Calculations with rev-vdW-DF2 in VASP give the volume per atom and formation energy of 11 crystals of four elements, collected in the table below. No calculation was needed for the mean atomic mass, which the formula determines.

```
crystal       structure  mean atomic mass (u)  volume per atom (Å³)  formation energy (eV/atom)
KScH2F2             R3m                 20.68                 13.72                       −1.99
Nb2W2Te5Se3        P3m1                119.03                 24.25                       −0.40
Cd2Si2Te3S3        C2/m                 76.00                 23.69                       −0.22
SnPbAsP             R3m                107.95                 32.33                        0.12
ZnCdSn2O4          P4mm                 59.90                 17.08                       −1.14
Ca2Zr2Te3Se3       Amm2                 88.23                 30.89                       −1.14
Ti2WMoSe8         P-6m2                 83.94                 21.19                       −0.81
SnPb3TeSe3         P4mm                138.10                 30.23                       −0.49
Bi2Sb2Te5S           Cm                133.15                 32.36                       −0.21
Mg2CdGeSe4           Cm                 68.69                 21.85                       −0.82
Ge2Sb4Te7Se          Pm                114.61                 30.60                       −0.13
```

Looking at volume per atom alone, Bi2Sb2Te5S leads with 32.36 Å³, and KScH2F2 trails with 13.72 Å³. As a rule, volume per atom and mean atomic mass rise together in this table. Not every pair fits. With a volume per atom of 32.33 Å³, SnPbAsP is ahead of SnPb3TeSe3 at 30.23 Å³, but its mean atomic mass of 107.95 u is lower than the 138.10 u of SnPb3TeSe3. A further case is Ca2Zr2Te3Se3 set beside Nb2W2Te5Se3. Here the larger volume per atom belongs to Ca2Zr2Te3Se3, 30.89 Å³ against 24.25 Å³, yet Ca2Zr2Te3Se3 comes out with a mean atomic mass of 88.23 u, which is lower than the 119.03 u of Nb2W2Te5Se3. On average, the volume per atom comes to 28.67 Å³ for the 6 crystals that contain tellurium, and to 21.23 Å³ for the rest.

A word of caution: calculations like these do not show that each crystal can be made, and some have never existed outside of paper.